**Table of calculated volume per atom and density of states near the Fermi level: crystals that contain gold**

The table reports volume per atom and density of states near the Fermi level for 7 crystals that contain gold. These values were not measured but calculated, with rSCAN in VASP. The column of mean atomic masses is given by the formula of each crystal rather than by the calculations.

```
crystal,mean atomic mass (u),volume per atom (Å³),DOS within 0.2 eV of the Fermi level (states/eV per atom)
AuPdSn8 (C222),125.31,24.7,0.36
Li2Cd4AuPt (R3m),106.95,17.9,0.26
Cu2Ag3AuSn2 (Amm2),110.64,17.4,0.26
Cu3Au (Cu3Au type),96.90,13.1,0.25
Au2PdSn (Heusler),154.77,18.0,0.43
AgAu (P4/mmm),152.42,17.4,0.28
HfAu (P4/nmm),187.73,19.2,0.46
```

Crystals with a higher density of states near the Fermi level tend to have a higher mean atomic mass as well. An exception to this tendency is provided by AuPdSn8 and AgAu: AuPdSn8 has the higher density of states near the Fermi level of the two (0.36 states/eV per atom against 0.28 states/eV per atom), yet its mean atomic mass (125.31 u) is lower than that of AgAu (152.42 u). The density of states near the Fermi level is highest for HfAu (0.46 states/eV per atom) and lowest for Cu3Au (0.25 states/eV per atom).